## On the degree of spin polarisation near the Fermi level, volume per atom, formation energy and density of states near the Fermi level of crystals that contain iron

For 9 crystals that contain iron, degree of spin polarisation near the Fermi level, volume per atom, formation energy and density of states near the Fermi level were calculated with r2SCAN in the unnamed code and are tabulated below.

```
crystal                 degree of spin polarisation (%)  volume per atom (Å³)  formation energy (eV/atom)  DOS within 0.2 eV of the Fermi level (states/eV per atom)
Fe2Co3Ni3 (Fmmm)                                   63.4                 10.92                       −0.08                                                       0.65
Fe4CoNi3 (R3m)                                     68.8                 11.28                        0.01                                                       0.86
Fe3As (P6_3/mmc)                                   30.3                 12.63                       −0.03                                                       0.48
Fe5Ni2Pd2Pt (P4mm)                                 59.6                 12.80                       −0.13                                                       0.67
Fe2CoSn (F-43m)                                    57.9                 13.31                        0.06                                                       0.82
FePd (P4/mmm)                                      59.1                 13.70                       −0.12                                                       0.61
V3Fe3Sn2 (P-6m2)                                   17.6                 14.73                        0.03                                                       0.73
Fe2PtPb (F-43m)                                    22.4                 15.98                        0.19                                                       0.47
Ba2Fe2Se2Cl2O (I4/mmm)                             97.2                 22.35                       −1.72                                                       0.28
```

Values of degree of spin polarisation near the Fermi level run from 17.6 % (V3Fe3Sn2) up to 97.2 % (Ba2Fe2Se2Cl2O). A higher degree of spin polarisation near the Fermi level mostly goes with a lower formation energy. This does not hold for Fe4CoNi3 and FePd. Although Fe4CoNi3 has the higher degree of spin polarisation near the Fermi level (68.8 % against 59.1 %), its formation energy of 0.01 eV/atom is higher than the −0.12 eV/atom of FePd.